# Crystals of space group Cm: densities of states near the Fermi level

For 10 crystals of space group Cm we calculated the densities of states near the Fermi level with PBEsol, using GPAW, and collected the results in the table below. All crystal structures were first relaxed with r2SCAN, and the calculations were then done on those structures. No calculation went into the mean atomic mass. It is derived from the formula of each crystal.

| crystal | DOS within 0.2 eV of the Fermi level (states/eV per atom) | mean atomic mass (u) |
|---|---|---|
| ZrCu | 1.00 | 77 |
| Hf2Ti2CN3 | 0.36 | 63 |
| TiNb2Mo5 | 0.69 | 89 |
| Ta4Nb2N3 | 0.37 | 106 |
| Ti2Al3Cu | 0.74 | 40 |
| SiGe2Sn3 | 0.06 | 88 |
| TaNb2VC2 | 0.39 | 74 |
| Si2GePb5 | 0.18 | 146 |
| SiGe4C5 | 0.11 | 38 |
| Ga2InBi2As | 0.09 | 125 |

- Of the crystals listed, ZrCu has the highest density of states near the Fermi level (1.00 states/eV per atom) and SiGe2Sn3 the lowest (0.06 states/eV per atom).
- Within this set, there is no clear link between mean atomic mass and density of states near the Fermi level.
- Compare TiNb2Mo5 and SiGe2Sn3. Their mean atomic masses, 89 u and 88 u, are close, while their densities of states near the Fermi level are not: 0.69 states/eV per atom for TiNb2Mo5, 0.06 states/eV per atom for SiGe2Sn3.
- If you separate the 3 crystals that contain germanium from the others, their mean density of states near the Fermi level is 0.12 states/eV per atom, against 0.52 states/eV per atom for the remainder.

Whether all of these crystals can be made is not something these calculations show. A few of them exist only on paper.